# Computed refractive index and shear modulus for a set of crystals of three elements

The refractive index and shear modulus shown for these 10 crystals of three elements are calculated values, obtained with PBEsol in VASP.

```
crystal                    long-wavelength refractive index  shear modulus (GPa)
PbTiO3 (cubic perovskite)                              2.94                   99
TiCdN2 (I-42d)                                         2.84                   46
ScTaO4 (Pc)                                            2.37                   98
Sr3SeS2 (P-3m1)                                        2.25                   33
CaCN2 (R-3m)                                           1.86                   19
Al3BiO6 (C2)                                           1.84                   34
SnSiO4 (P2_1)                                          1.77                   25
Cs2IF (P4/mbm)                                         1.69                    6
Na4HCl3 (Pm-3m)                                        1.64                   16
Na3LiCl4 (Pm-3m)                                       1.63                   17
```

- Across the table, refractive indices run from 1.63 for Na3LiCl4 to 2.94 for PbTiO3.
- A higher refractive index generally goes with a higher shear modulus here, although individual crystals may not follow it.
- Cs2IF and Na3LiCl4 do not fit the pattern. The refractive index of Cs2IF, 1.69, is higher than that of Na3LiCl4, 1.63, but its shear modulus is lower: 6 GPa versus 17 GPa.